Films that contain aluminium compared by maximum atomic spin moment, surface energy, density of states near the Fermi level and work function

Here we compare 11 films that contain aluminium. For each one the table gives the maximum atomic spin moment, surface energy, density of states near the Fermi level and work function. The values come from PBEsol calculations in GPAW.

\begin{tabular}{lrrrrrr}
\hline
crystal & crystal structure & film & max. spin moment of an atom (μB) & surface energy (J/m²) & DOS within 0.2 eV of the Fermi level (states/eV per atom) & work function (eV) \\
\hline
Mn2AlAu(110) & Pmmm & 4.5 Å & 3.378 & 1.53 & 0.9 & 4.638 \\
AlCo2Cu(001) & C2/c & 6.2 Å & 1.408 & 1.78 & 1.0 & 4.812 \\
AlCo2Cu2(110) & Imm2 & 4.1 Å & 1.622 & 1.79 & 0.8 & 4.829 \\
Al2Co(11-20) & CdI2 type & 5.5 Å & 0.999 & 1.79 & 0.9 & 4.278 \\
Mn2AlCu(110) & Pmmm & 4.3 Å & 3.113 & 1.90 & 0.9 & 4.678 \\
AlFeCoNi(110) & P4mm & 6.1 Å & 2.825 & 2.01 & 0.5 & 4.849 \\
AlCo(11-20) & R-3m & 5.4 Å & 1.035 & 2.07 & 1.0 & 4.211 \\
Mn2ZnAl(110) & P4/mmm & 5.7 Å & 3.001 & 2.07 & 0.8 & 4.395 \\
Al2CoIr(110) & P4/mmm & 8.3 Å & 0.000 & 2.31 & 0.6 & 5.051 \\
AlFe3Co2(110) & P4/mmm & 3.9 Å & 2.787 & 2.34 & 0.8 & 4.804 \\
AlCo2Pt(100) & I4/mmm & 9.1 Å & 1.448 & 2.39 & 1.2 & 4.778 \\
\hline
\end{tabular}

The maximum atomic spin moment of Mn2AlAu(110) is 3.378 μB. This is the largest value here. The smallest value belongs to Al2CoIr(110), at 0.000 μB. We find no clear link between the maximum atomic spin moment and the surface energy in these crystals.